Computed band gap and effective hole mass for crystals of four elements

This table collects PBEsol results for the band gap and effective hole mass of 15 crystals of four elements. I performed the calculations with VASP.

```
crystal      structure  band gap (eV)  hole mass (mₑ)
Sr3ZnHF7          Amm2            2.8             2.2
Rb2NaSbCl6       Fm-3m            3.0             2.1
Ti2GeSnO8          P-1            1.5             1.9
La2AlGaO6       P4/mbm            3.5             1.5
LaScAl2O6       P2_1/c            3.5             1.4
Sc2ZrPbO6        I-42m            2.7             1.4
BaSc2ZrO6          R32            3.0             1.0
In2Ag2GeS6          Cc            0.8             0.9
Ba2LiScO4       P4/mmm            1.8             0.9
Cs2Tl2I3Cl3        R3m            0.5             0.7
HfGeSn2P4           Cm            0.4             0.6
MgZrTlIr         F-43m            0.7             0.5
BaLaBiH8            C2            0.8             0.4
Zn2Cd5Se6S         R3m            0.6             0.2
AlIn4AsP4           Cm            0.7             0.1
```

As a rule, though not without exceptions, the crystals with a larger band gap are also those whose effective hole mass is larger. Compare BaSc2ZrO6 and Ti2GeSnO8. The band gap of BaSc2ZrO6 is larger (3.0 eV against 1.5 eV), but its effective hole mass is smaller (1.0 mₑ against 1.9 mₑ), contrary to the tendency.

The tendency fails as well for LaScAl2O6 against Sr3ZnHF7: the band gap is larger for LaScAl2O6 (3.5 eV vs. 2.8 eV), but the effective hole mass of LaScAl2O6 is smaller (1.4 mₑ vs. 2.2 mₑ). The effective hole mass ranges from 0.1 mₑ for AlIn4AsP4 to 2.2 mₑ for Sr3ZnHF7. Measured band gaps are usually larger than those obtained with PBEsol. I stress that calculations of this kind cannot tell whether every crystal here can be synthesised. Some are known only on paper.